SevenNet-0+D3(BJ) calculations in SevenNet gave the density and volume per atom listed here for 8 crystals of space group P2/m. Mean atomic masses come from the formulas, not from the calculations.

```
crystal    density (g/cm³)  volume per atom (Å³)  mean atomic mass (u)
NaMgHI2                4.1                24.417                  60.4
HfSeS                  7.0                22.817                  96.5
Li6LaYBi4              6.8                22.512                  92.1
NaMgHBr2               3.4                20.226                  41.6
PtSnS4                 6.3                19.521                  73.7
NaMgHCl2               2.3                17.412                  23.8
Li6LaYP4               3.4                16.112                  32.8
AlInCu2O4              5.8                11.938                  41.6
```

Mean atomic mass and density mostly rise together: a higher mean atomic mass usually means a higher density. One exception is NaMgHI2 compared with AlInCu2O4: a higher mean atomic mass (60.4 u against 41.6 u), but a lower density (4.1 g/cm³ against 5.8 g/cm³). Although the atoms of NaMgHI2 are heavier, its volume per atom of 24.417 Å³ against 11.938 Å³ for AlInCu2O4 more than makes up for it, so NaMgHI2 is the less dense of the two. HfSeS has the highest density in the table, 7.0 g/cm³, and NaMgHCl2 the lowest density, 2.3 g/cm³.